Calculated maximum atomic spin moments of crystals that contain nickel

VASP calculations with LAK give the maximum atomic spin moments listed here for 15 crystals that contain nickel. Structures had been relaxed with PBEsol before these calculations. The mean atomic mass follows directly from the composition and was not calculated.

```
crystal                max. spin moment of an atom (μB)  mean atomic mass (u)
ZrCo3Ni3Si6 (Cmm2)                                 1.17                  47.1
Ni3SO6 (R3)                                        1.64                  30.4
Ti2CoNiO6 (R3)                                     2.67                  30.9
MnAl2Ni3 (I4/mmm)                                  3.78                  47.5
Co2Ni2Si3Ge (Amm2)                                 1.00                  49.0
NiCu (Pmmn)                                        0.64                  61.1
TbNiSb (half-Heusler)                              5.85                 113.1
FeNiPdPt (Pmmm)                                    3.47                 104.0
Sr2NiMoO6 (Fm-3m)                                  1.70                  42.6
FeCo2Ni5 (Pm)                                      2.99                  58.4
NiCu (CsCl type)                                   0.46                  61.1
FeNi (R-3m)                                        2.84                  57.3
Co2Ni2SiGe (P3m1)                                  1.36                  56.0
ZnNiPt2 (P4/mmm)                                   0.97                 128.6
Fe4Co2NiPt (Amm2)                                  3.08                  74.4
```

In this table the mean atomic mass and the maximum atomic spin moment show no clear relation. With almost equal mean atomic mass (47.1 u and 47.5 u), ZrCo3Ni3Si6 and MnAl2Ni3 still differ in maximum atomic spin moment, at 1.17 μB and 3.78 μB. Split by whether they contain silicon, the crystals give mean maximum atomic spin moment values of 1.18 μB (3 crystals) and 2.51 μB (the rest). These calculations do not show whether all of these crystals can be made. Some exist only on paper.